# Computed densities of states near the Fermi level of crystals that contain germanium

Here are densities of states near the Fermi level for 11 crystals that contain germanium. The calculations used PBEsol and were carried out in GPAW 26.7.0. The crystal structures were relaxed with r2SCAN before these calculations. Unlike the other columns, the mean atomic mass needs no calculation. It is fixed by the formula.

```
crystal               DOS within 0.2 eV of the Fermi level (states/eV per atom)  mean atomic mass (u)
Ti3Co3SiGe2 (P-6)                                                         0.785                 54.86
Ti3TaSi2Ge2 (Pmmm)                                                        0.621                 65.75
GeSn (Amm2)                                                               0.391                 95.67
GeSn (P-3m1)                                                              0.221                 95.67
Cu2GeSe3 (Imm2)                                                           0.155                 72.77
GeSnS4 (Cmmm)                                                             0.146                 53.26
Ge3Sn (P3m1)                                                              0.080                 84.15
Si2Ge5Sn (P3m1)                                                           0.080                 67.25
Be2Ge (antifluorite)                                                      0.077                 30.22
Si2GeSn5 (Cm)                                                             0.034                 90.29
SiGe7 (Cm)                                                                0.021                 67.06
```

The density of states near the Fermi level ranges from 0.021 states/eV per atom for SiGe7 to 0.785 states/eV per atom for Ti3Co3SiGe2. Sorting by mean atomic mass gives no clear order in density of states near the Fermi level. Ti3TaSi2Ge2 and SiGe7 are close in mean atomic mass (65.75 u and 67.06 u). They are far apart in density of states near the Fermi level (0.621 states/eV per atom and 0.021 states/eV per atom).